**Computed density and volume per atom of selected crystals of four elements**

For 9 crystals of four elements, the table lists density and volume per atom as calculated at the rev-vdW-DF2 level in VASP 6.6.1.

| crystal | density (g/cm³) | volume per atom (Å³) |
|---|---|---|
| Sb2AsTeSe (C2/m) | 6.21 | 28.08 |
| Cd8TeSe5S2 (Pm) | 6.64 | 23.24 |
| WMoSb2Cl2 (P-6m2) | 7.78 | 21.13 |
| LaTaPb2O6 (Pmm2) | 7.95 | 17.35 |
| V2Mo2Te5Se3 (P3m1) | 6.97 | 23.22 |
| HfTiSe2S2 (P2/m) | 5.69 | 21.80 |
| Ta2WMoSe8 (Imm2) | 8.26 | 21.32 |
| Mg2ZnSnO5 (P3m1) | 4.83 | 11.94 |
| TiPbCO (P3m1) | 7.19 | 16.34 |

There is no evident tendency linking volume per atom and density among these entries. For reference, density equals mean atomic mass divided by volume per atom. When the mass is given in u and the volume in Å³, the quotient times 1.6605 is the density in g/cm³. Averaged over the 3 crystals that contain molybdenum, the density is 7.67 g/cm³. For the rest it is 6.42 g/cm³. At the top end of density is Ta2WMoSe8 with 8.26 g/cm³. At the bottom end is Mg2ZnSnO5 with 4.83 g/cm³.